Calculated data: volume per atom and formation energy of 7 crystals that contain nitrogen. Method: MACE-MPA-0. Program: MACE.

| crystal | volume per atom (Å³) | formation energy (eV/atom) |
|---|---|---|
| InAlN2 (I-42d) | 12.9 | −0.6885 |
| NbVN2 (P4/mmm) | 9.9 | −0.9274 |
| NbN (P-62m) | 11.6 | −0.9570 |
| AlBN2 (R3m) | 8.3 | −0.9813 |
| TiTaCN (P4/mmm) | 10.3 | −1.0944 |
| Hf2Ti2AlN5 (Imm2) | 10.4 | −1.5969 |
| Sc7AlN8 (C2/m) | 11.2 | −1.8289 |

InAlN2 has the highest formation energy in the table, −0.6885 eV/atom. Sc7AlN8 has the lowest formation energy, −1.8289 eV/atom. In this table, formation energy and volume per atom show no clear relation.